## Shortest interatomic distances of crystals that contain manganese

Here are 19 crystals that contain manganese with their shortest interatomic distances. The values come from PBEsol calculations run in the unnamed plane-wave code. The mean atomic mass is simply taken from each formula and isn't part of the calculated results.

| crystal | structure | mean atomic mass (u) | shortest distance (Å) |
|---|---|---|---|
| Mn3Pt | P6_3/mmc | 90 | 2.343 |
| Mn3Rh | Cu3Au type | 67 | 2.513 |
| KMnBr3 | cubic perovskite | 67 | 2.627 |
| HfMnF6 | Fm-3m | 43 | 1.999 |
| Li2MnO2 | P-3m1 | 20 | 1.948 |
| MnGaGe | P4/nmm | 66 | 2.479 |
| MnP | Pnma | 43 | 2.241 |
| MnNiO3 | R-3 | 32 | 1.857 |
| MnNiGe | Pnma | 62 | 2.293 |
| BaMn2As2 | I4/mmm | 79 | 2.372 |
| Mn3ZnN | Pm-3m | 49 | 1.863 |
| MnNi3 | Cu3Au type | 58 | 2.478 |
| MnPd | P4/mmm | 81 | 2.668 |
| MnPt3 | Cu3Au type | 160 | 2.739 |
| LiMnO2 | C2/m | 23 | 1.909 |
| Mn2B | I4/mcm | 40 | 2.031 |
| MnS | CsCl type | 43 | 2.536 |
| YMn6Sn6 | P6/mmm | 87 | 2.686 |
| Mn4N | Pm-3m | 47 | 1.843 |

Crystals with a higher mean atomic mass mostly have a larger shortest interatomic distance as well, though not in every case. This does not hold for Mn3Pt and MnS, though: the mean atomic mass of Mn3Pt is higher (90 u compared with 43 u), yet its shortest interatomic distance is smaller than that of MnS (2.343 Å compared with 2.536 Å). The same thing happens with Mn3ZnN and Mn2B. With 49 u, Mn3ZnN has the higher mean atomic mass (against 40 u for Mn2B), but its shortest interatomic distance is smaller: 1.863 Å against 2.031 Å. Mean shortest interatomic distance: 1.905 Å for the 3 crystals that contain oxygen, 2.357 Å for all others.